## Band gap, mean nearest-neighbour distance, ionisation energy and surface energy of films that contain chlorine

We use VASP with PBEsol to calculate the band gap, mean nearest-neighbour distance, ionisation energy and surface energy of 12 films that contain chlorine. The table shows the results.

\begin{tabular}{lrrrrrr}
\hline
crystal & crystal structure & film & band gap (eV) & mean nearest-neighbour distance (Å) & ionisation energy (eV) & surface energy (J/m²) \\
\hline
BaPCl(010) & Cc & 4.7 Å & 1.2 & 2.52 & 3.7 & 0.2 \\
SrCl2(010) & Pnnm & 16.6 Å & 5.0 & 2.84 & 7.5 & 0.3 \\
BaLa2Cl8(100) & C2/m & 4.2 Å & 3.9 & 2.83 & 7.3 & 0.3 \\
CsCl(001) & rock salt & 10.4 Å & 4.7 & 3.42 & 5.8 & 0.1 \\
K2BrCl(11-20) & R-3m & 9.0 Å & 4.1 & 3.07 & 5.7 & 0.2 \\
RbCl(001) & rock salt & 9.8 Å & 4.8 & 3.25 & 6.0 & 0.1 \\
Cs2TiCl6(111) & Fm-3m & 17.6 Å & 2.3 & 2.61 & 6.6 & 0.1 \\
Cs2SnBrCl5(100) & I4mm & 7.4 Å & 2.6 & 2.70 & 7.0 & 0.1 \\
GdCl3(0001) & P6\_3/m & 6.1 Å & 1.6 & 2.68 & 7.0 & 0.4 \\
AgCl(110) & rock salt & 3.8 Å & 1.7 & 2.53 & 6.0 & 0.3 \\
LiAgCl2(11-20) & R-3m & 5.6 Å & 2.2 & 2.43 & 5.3 & 0.3 \\
Na4TlBrCl4(11-20) & R-3m & 6.1 Å & 2.8 & 2.81 & 5.4 & 0.3 \\
\hline
\end{tabular}

- Most crystals follow one pattern here: the larger the mean nearest-neighbour distance, the larger the band gap.
- The trend breaks for CsCl(001) and SrCl2(010). Although the mean nearest-neighbour distance of CsCl(001) is larger (3.42 Å, compared with 2.84 Å for SrCl2(010)), the band gap of CsCl(001) is smaller (4.7 eV, compared with 5.0 eV).
- The same happens with GdCl3(0001) and LiAgCl2(11-20). GdCl3(0001) has the larger mean nearest-neighbour distance, at 2.68 Å compared with 2.43 Å for LiAgCl2(11-20), but its band gap is smaller, at 1.6 eV against 2.2 eV.
- With a mean nearest-neighbour distance of 2.84 Å for SrCl2(010) and 2.81 Å for Na4TlBrCl4(11-20), the two crystals are almost equal in this respect, yet the band gap is 5.0 eV for SrCl2(010) and 2.8 eV for Na4TlBrCl4(11-20).
- The largest band gap we find is that of SrCl2(010), 5.0 eV, and the smallest band gap is that of BaPCl(010), 1.2 eV.